Calculations with LDA in VASP gave the distance to the site's neighbours and maximum gap near the Fermi level of the 11 point defects in crystals that contain sulfur listed here.

\begin{tabular}{lrrrr}
\hline
crystal & crystal structure & defect & mean distance to neighbours (Å) & max. gap near the Fermi level (eV) \\
\hline
ZrSnS4 & Imma & Se-doped, cell of 24 atoms & 2.71 & 0.202 \\
SiSeS & – & P-doped, sheet, cell of 36 atoms & 2.30 & 0.342 \\
ZrHfSeS3 & – & 5.56\% P, sheet & 2.51 & 0.555 \\
SnSeS & – & 8.33\% F, sheet & 2.39 & 0.742 \\
WMoSe3S & P3m1 & 25\% Bi & 2.83 & 0.774 \\
Cd8Se3S5 & Pm & Bi-doped, cell of 32 atoms & 2.79 & 0.845 \\
SnS2 & P6\_3mc & 25\% Hf & 2.52 & 0.875 \\
ZnCd3S4 & P-43m & In-doped, cell of 32 atoms & 2.51 & 1.042 \\
SiS2 & CdI2 type & 5.56\% Se & 2.42 & 1.097 \\
MoS2 & – & 12.5\% I, sheet & 2.80 & 1.242 \\
Zn2SeS & P3m1 & 12.5\% P & 2.28 & 1.473 \\
\hline
\end{tabular}

Between the maximum gap near the Fermi level and the distance to the site's neighbours, the table revealed no consistent tendency. Zn2SeS with 12.5% P showed the largest maximum gap near the Fermi level in the table (1.473 eV), while the smallest maximum gap near the Fermi level, 0.202 eV, was found for Se-doped ZrSnS4.